# Electron affinity, ionisation energy and minimum direct gap of films that contain copper

The following table summarizes the electron affinity, ionisation energy and minimum direct gap of 10 films that contain copper, as calculated with CP2K at the PBE+D3(BJ) level. The crystal structures had been relaxed beforehand with PBEsol.

```
crystal         crystal structure    film  electron affinity (eV)  ionisation energy (eV)  minimum direct gap (eV)
CuAsS(010)                   Pnma   5.6 Å                    4.04                     4.9                      0.9
CuCl(11-20)              wurtzite   7.5 Å                    3.91                     5.3                      1.4
InCuSe2(11-20)               P3m1   6.1 Å                    4.44                     5.0                      0.8
GaCuO2(11-20)            P6_3/mmc   4.5 Å                    4.11                     4.7                      0.6
CuSbS2(100)                  Pnma   9.0 Å                    4.71                     5.1                      0.7
In2CuAuO4(010)               C2/m   5.0 Å                    4.39                     4.5                      0.3
GaCuSe2(110)                I-42d   7.9 Å                    3.86                     5.0                      1.2
GaCu2BS4(100)                 I-4  12.7 Å                    4.24                     5.4                      1.3
CuAgBr2(11-20)                R3m   8.1 Å                    4.26                     5.3                      1.0
AlCuSe2(110)                I-42d   5.9 Å                    4.85                     5.5                      0.9
```

Crystals with a larger minimum direct gap tend to have a higher ionisation energy as well. An exception is found for CuAsS(010) and CuSbS2(100). The minimum direct gap of CuAsS(010) is larger (0.9 eV against 0.7 eV), yet its ionisation energy is lower (4.9 eV against 5.1 eV). The ionisation energy ranges from 4.5 eV for In2CuAuO4(010) to 5.5 eV for AlCuSe2(110).